### Density and volume per atom across crystals that contain silicon

For 10 crystals that contain silicon, density and volume per atom were calculated with optB88-vdW, using SIESTA 5.4.2. The results are tabulated below.

```
crystal      structure  density (g/cm³)  volume per atom (Å³)
Si3Sn4C           P3m1            4.564                 25.97
CoNiSi4         P4/mmm            4.771                 13.34
CaSi2             R-3m            2.352                 22.65
HfMoSi4           Cmme            7.003                 15.28
Pt7Si4            Imm2           14.552                 15.33
Si3Ge4C           P3m1            4.040                 19.87
Ni3Pt2MoSi6       P4mm            8.478                 13.56
SrSi2           P4_132            3.355                 23.72
TiPdSi2         P2_1/m            5.654                 15.45
SiSe2             Ibam            3.603                 28.58
```

Density is highest for Pt7Si4, at 14.552 g/cm³, and lowest for CaSi2, at 2.352 g/cm³. The table shows density falling as volume per atom rises. Crystals with a larger volume per atom mostly have a lower density. The tendency does not hold for Pt7Si4 and CoNiSi4. Despite a larger volume per atom (15.33 Å³ against 13.34 Å³), Pt7Si4 has a higher density, 14.552 g/cm³ against 4.771 g/cm³. Pt7Si4 is denser than CoNiSi4 although it has the larger volume per atom. The reason is atomic mass: its atoms average 134.35 u, against 38.33 u for CoNiSi4. Density is mean atomic mass over volume per atom, so the heavier atoms decide it.